Calculated maximum atomic spin moment and maximum gap near the Fermi level of point defects in crystals that contain indium

For 11 point defects in crystals that contain indium, the table gives the maximum atomic spin moment and maximum gap near the Fermi level, all calculated in VASP 6.6.1 at the HSE06 level. For the structures, we relied on a prior relaxation with PBEsol.

| crystal | crystal structure | defect | max. spin moment of an atom (μB) | max. gap near the Fermi level (eV) |
|---|---|---|---|---|
| Al3InO6 | R3 | Pb-doped, cell of 40 atoms | 0.24 | 2.23 |
| ScAlInN3 | P3m1 | Al vacancy (site 1 of 2), cell of 35 atoms | 0.39 | 1.58 |
| GaInAs2 | P3m1 | As-on-In antisite, cell of 36 atoms | 0.00 | 0.45 |
| YScInN3 | P3m1 | Sc vacancy, cell of 23 atoms | 0.38 | 1.28 |
| Al2InAsP2 | P3m1 | Si-doped, cell of 54 atoms | 0.09 | 1.81 |
| InSb | zinc blende | 6.25% Gd | 6.94 | 0.68 |
| GaInP2 | P3m1 | In vacancy, cell of 35 atoms | 0.12 | 0.90 |
| AlGa4InP6 | Cm | Ga-on-P antisite (site 2 of 6), cell of 24 atoms | 0.00 | 0.87 |
| Al3InN4 | P3m1 | Al vacancy (site 2 of 3), cell of 31 atoms | 0.56 | 0.66 |
| InS | – | 5.56% Ge, sheet | 0.14 | 1.89 |
| Al5InAs6 | Cm | Al vacancy (site 4 of 5), cell of 35 atoms | 0.15 | 1.41 |

For this set, the maximum atomic spin moment and the maximum gap near the Fermi level look largely unrelated.